Elastic constant C11, density, transverse speed of sound and Young's modulus across elemental crystals

We report elastic constant C11, density, transverse speed of sound and Young's modulus of 11 elemental crystals, all computed with PBEsol using the unnamed code.

```
crystal	structure	C11 (GPa)	density (g/cm³)	transverse speed of sound (km/s)	Young's modulus (GPa)
C	P6_3/mmc	1216.80	3.546	12.265	1147
C	diamond	1071.52	3.554	12.184	1138
C	I4/mmm	951.38	3.364	11.219	949
Cr	bcc	539.89	7.748	4.187	351
Mn	fcc	430.22	8.809	4.031	372
Mo	bcc	492.49	10.384	3.468	326
Al	I4/mmm	133.94	2.764	3.393	85
Ge	P6_3/mmc	133.50	5.282	2.969	113
Zr	fcc	120.64	6.809	2.181	87
Se	P3_121	35.90	5.439	1.879	47
Sn	R-3	67.67	6.523	1.706	48
```

Extremes of transverse speed of sound: C (P6_3/mmc) at 12.265 km/s and Sn at 1.706 km/s. Transverse speed of sound and elastic constant C11 tend to increase together across the table. Counter to this, the elastic constant C11 of Mn (430.22 GPa) is lower than that of Mo (492.49 GPa), although Mn has the higher transverse speed of sound (4.031 km/s against 3.468 km/s). The mean transverse speed of sound is 11.889 km/s for the 3 crystals that contain carbon and 2.977 km/s for all others.